### Point defects in crystals that contain nitrogen: maximum atomic spin moment, gap between filled and empty levels, distance to the site's neighbours and change in volume per atom

We run r2SCAN+D3(BJ) calculations in the unnamed code on 13 point defects in crystals that contain nitrogen and collect their maximum atomic spin moment, gap between filled and empty levels, distance to the site's neighbours and change in volume per atom in the table below.

```
crystal       crystal structure                      defect  max. spin moment of an atom (μB)  gap between filled and empty levels (eV)  mean distance to neighbours (Å)  change in volume (%)
YScInN3                    I4mm   C-doped, cell of 30 atoms                             0.518                                     0.240                            2.372                 0.906
GaN                    wurtzite  Au-doped, cell of 36 atoms                             0.494                                     0.000                            2.167                 1.936
Ge3N4                     I-43d                     3.12% C                             0.458                                     1.763                            1.897                 0.547
AlN                    wurtzite  Li-doped, cell of 72 atoms                             0.454                                     0.000                            2.043                 0.465
ScAlGa4N6                    Cm   C-doped, cell of 36 atoms                             0.453                                     1.288                            2.033                 0.755
GaInN2                       Cm   C-doped, cell of 36 atoms                             0.364                                     0.401                            2.085                 0.577
ScAlGa2In2N6                 Cm   C-doped, cell of 36 atoms                             0.363                                     0.193                            2.142                 0.560
BaHfN2                   P4/nmm  Ge-doped, cell of 32 atoms                             0.315                                     0.000                            2.550                 4.273
Mg2InSbN4                Pmn2_1  Ge-doped, cell of 32 atoms                             0.286                                     0.000                            1.870                -1.488
ZnGeN2                   Pna2_1  Si-doped, cell of 32 atoms                             0.245                                     0.707                            2.248                 4.523
MgGeN2                   Pna2_1  In-doped, cell of 32 atoms                             0.207                                     0.000                            2.102                 2.757
AgNO2                      Imm2   S-doped, cell of 32 atoms                             0.136                                     0.778                            1.512                 1.272
Si3N4                     I-43d  Al-doped, cell of 56 atoms                             0.058                                     0.000                            1.846                 0.766
```

In this table, distance to the site's neighbours and gap between filled and empty levels don't track each other in any clear way. Li-doped AlN and C-doped ScAlGa4N6 have almost the same distance to the site's neighbours, 2.043 Å and 2.033 Å, but their gap between filled and empty levels differs clearly: 0.000 eV against 1.288 eV. Among these crystals, 3 contain germanium. Their gap between filled and empty levels averages 0.823 eV, compared with 0.290 eV for the others.